A look at ionisation energy, minimum direct gap and electron affinity in films with (11-20) faces that contain silicon

Collected below are 10 films with (11-20) faces that contain silicon and their ionisation energy, minimum direct gap and electron affinity, each value the result of an LDA calculation in GPAW 26.7.0.

```
crystal           crystal structure              film  ionisation energy (eV)  minimum direct gap (eV)  electron affinity (eV)
In2SiS(11-20)                   R3m             8.5 Å                    5.03                      0.3                   4.710
Si3Ge2C(11-20)                 P3m1             3.6 Å                    5.13                      0.7                   4.572
Si2Ge2SnC(11-20)               P3m1             3.8 Å                    5.11                      0.8                   4.521
SiGeSn2(11-20)                  R3m   8.4 Å, H-capped                    4.64                      0.9                   3.940
Si2GeSnC2(11-20)               P3m1             3.5 Å                    4.91                      0.9                   4.329
SiGe3(11-20)                    R3m   7.9 Å, H-capped                    4.60                      1.1                   3.506
Si(11-20)                  P6_3/mmc  11.4 Å, H-capped                    4.74                      1.3                   3.720
HfSiC2(11-20)                  P3m1            10.0 Å                    4.05                      1.3                   2.726
SiGe2Sn(11-20)                 P3m1   8.2 Å, H-capped                    4.82                      1.4                   3.660
Si3Ge(11-20)                   P3m1   7.7 Å, H-capped                    4.95                      1.9                   3.403
```

Looking at ionisation energy alone, Si3Ge2C(11-20) leads with 5.13 eV, and HfSiC2(11-20) trails with 4.05 eV. By and large, the larger the electron affinity, the higher the ionisation energy. The tendency has exceptions, among them SiGeSn2(11-20) and Si3Ge(11-20). Although the electron affinity of SiGeSn2(11-20) is larger, at 3.940 eV against 3.403 eV, its ionisation energy is lower: 4.64 eV against 4.95 eV.